Table of maximum atomic spin moment and density of states near the Fermi level, calculated with PBEsol in FLEUR, covering 12 crystals that contain manganese. Structures were relaxed beforehand with PBE. Unlike the other columns, the mean atomic mass follows from the formula alone.

```
crystal,structure,max. spin moment of an atom (μB),DOS within 0.2 eV of the Fermi level (states/eV per atom),mean atomic mass (u)
Mn2Fe3,Immm,0.43,1.80,55.48
MnAl2Ag,P4/mmm,2.05,0.47,54.19
MnCoNi3Pt3,P-4m2,3.64,1.06,109.40
MnFeCo6,P4/mmm,2.57,1.52,58.05
MnNiGe,P6_3/mmc,2.86,0.72,62.09
MnFe4Ni3Pd2,P4mm,3.40,0.79,66.72
MnFePd2,I-4m2,3.67,0.74,80.91
VMnAs2,P-3m1,2.76,0.76,63.93
MnCo3,P2/m,2.77,1.22,57.93
MnAl2Cu,P4/mmm,2.20,0.41,43.11
MnMoP2,P-3m1,1.65,0.52,53.21
NbMnBi2,P-3m1,3.61,0.55,141.45
```

There is a general tendency here for a larger maximum atomic spin moment to go with a higher mean atomic mass. Against the trend, MnAl2Cu has a mean atomic mass of 43.11 u, lower than the 55.48 u of Mn2Fe3, even though its maximum atomic spin moment of 2.20 μB is larger than the 0.43 μB of Mn2Fe3. Mean maximum atomic spin moment: 3.30 μB for the 3 crystals that contain nickel, 2.41 μB for the rest.